We calculated the mean nearest-neighbour distance, formation energy and lattice parameter c of 6 crystals of space group P2_1/c with LAK, using VASP, and collected the results in the table.

```
crystal  mean nearest-neighbour distance (Å)  formation energy (eV/atom)  c (Å)
Ge2O3                                 1.9153                      −1.491   7.22
Sn2O3                                 2.0881                      −1.699   7.75
Pb2O3                                 2.2098                      −1.268   7.94
RuP4                                  2.2195                      −0.456   7.20
CaMgTe4                               2.8970                      −0.872   7.44
BaMgTe4                               2.9699                      −0.893   7.64
```

There is a clear tendency in the table. Crystals whose mean nearest-neighbour distance is larger usually have a formation energy that is higher. One pair that goes against it is BaMgTe4 (mean nearest-neighbour distance 2.9699 Å, formation energy −0.893 eV/atom) and RuP4 (mean nearest-neighbour distance 2.2195 Å, formation energy −0.456 eV/atom). BaMgTe4 has the larger mean nearest-neighbour distance, yet its formation energy is lower.

A series in which one element moves down its group shows the mean nearest-neighbour distance increasing at every step: Ge2O3 1.9153 Å, Sn2O3 2.0881 Å, Pb2O3 2.2098 Å. Start with the extremes: the mean nearest-neighbour distance is largest for BaMgTe4, at 2.9699 Å, and smallest for Ge2O3, at 1.9153 Å.